The table lists the bulk modulus, density and density of states near the Fermi level of 11 crystals of space group I4/mmm, calculated with r2SCAN in the unnamed code.

<table>
<tr><th>crystal</th><th>bulk modulus (GPa)</th><th>density (g/cm³)</th><th>DOS within 0.2 eV of the Fermi level (states/eV per atom)</th></tr>
<tr><td>PtRhIr2</td><td>327.5</td><td>19.770</td><td>1.2</td></tr>
<tr><td>Ta8Cr</td><td>205.5</td><td>15.960</td><td>1.2</td></tr>
<tr><td>Ta2CuRu</td><td>229.3</td><td>14.382</td><td>0.7</td></tr>
<tr><td>ThOs2Ge2</td><td>177.9</td><td>13.685</td><td>0.5</td></tr>
<tr><td>HfTaGe</td><td>167.2</td><td>13.120</td><td>0.4</td></tr>
<tr><td>WGe2</td><td>190.5</td><td>12.098</td><td>0.2</td></tr>
<tr><td>ThPd2Ge2</td><td>139.3</td><td>10.356</td><td>0.4</td></tr>
<tr><td>Al4Co2RhRu</td><td>206.8</td><td>7.259</td><td>0.2</td></tr>
<tr><td>Ti6Ta</td><td>116.4</td><td>6.413</td><td>1.9</td></tr>
<tr><td>YSc2InAs4</td><td>83.4</td><td>5.478</td><td>0.1</td></tr>
<tr><td>Al2Co</td><td>158.2</td><td>4.987</td><td>0.5</td></tr>
</table>

PtRhIr2 has the highest bulk modulus, 327.5 GPa, while YSc2InAs4 has the lowest, 83.4 GPa. Across the table, the density tends to be higher in crystals whose bulk modulus is higher.

The tendency does not hold for Al4Co2RhRu and ThOs2Ge2. Although the bulk modulus of Al4Co2RhRu, 206.8 GPa, is higher than that of ThOs2Ge2, 177.9 GPa, its density of 7.259 g/cm³ is lower than the 13.685 g/cm³ of ThOs2Ge2. Al2Co compared with Ti6Ta gives a second exception. Its bulk modulus is higher (158.2 GPa against 116.4 GPa), and its density is nevertheless lower (4.987 g/cm³ against 6.413 g/cm³).